For 9 crystals that contain phosphorus, minimum direct gaps were calculated with PBE using GPAW 26.7.0. The results are tabulated below. The mean atomic mass is derived from the formula rather than computed.

```
crystal	mean atomic mass (u)	minimum direct gap (eV)
PbBPF10 (P-62m)	33.8	5.95
K2Zn3P2Cl2 (Ima2)	45.2	2.15
Cs4P3Br3 (Cm)	86.4	2.05
Al2GaP3 (I-4m2)	36.1	1.84
OsAsP (Pmn2_1)	98.7	1.02
Ga3InP4 (P-43m)	56.0	1.02
Ga3AsP2 (I-4m2)	57.7	0.97
LiMgP (P-62m)	20.7	0.66
Ca3SbP (Pmm2)	54.6	0.49
```

PbBPF10 has the largest minimum direct gap in the table, 5.95 eV. The smallest minimum direct gap, 0.49 eV, belongs to Ca3SbP. There is no evident relation between the minimum direct gap and the mean atomic mass among the crystals listed.